In this section I turn to 10 crystals of three elements. Their Young's modulus and mean nearest-neighbour distance, as listed below, come from calculations with vdW-DF-cx that I carried out in SIESTA.

\begin{tabular}{lrrr}
\hline
crystal & structure & Young's modulus (GPa) & mean nearest-neighbour distance (Å) \\
\hline
Na2MgHg & P6\_3/mmc & 18.40 & 2.97 \\
Pb4Bi2O & I4/mmm & 31.25 & 2.77 \\
CsRb3Cl4 & Im-3m & 36.11 & 3.39 \\
Li4HI3 & Pm-3m & 39.50 & 2.91 \\
ZnCdTe2 & P3m1 & 40.63 & 2.71 \\
AlGa2Sb3 & I-4m2 & 73.53 & 2.68 \\
TiSnF8 & Cmmm & 94.16 & 1.89 \\
Zn2NiCu & Pmmm & 108.49 & 2.51 \\
Al2PN & R3m & 124.98 & 2.04 \\
OsSnSe & Pmn2\_1 & 205.91 & 2.53 \\
\hline
\end{tabular}

On the whole, crystals with a higher Young's modulus have a smaller mean nearest-neighbour distance, although there are exceptions. I note an exception in OsSnSe and TiSnF8. Although OsSnSe has a higher Young's modulus (205.91 GPa) than TiSnF8 (94.16 GPa), its mean nearest-neighbour distance of 2.53 Å is larger than the 1.89 Å found for TiSnF8. No crystal in the table exceeds OsSnSe in Young's modulus (205.91 GPa), and none falls below Na2MgHg (18.40 GPa).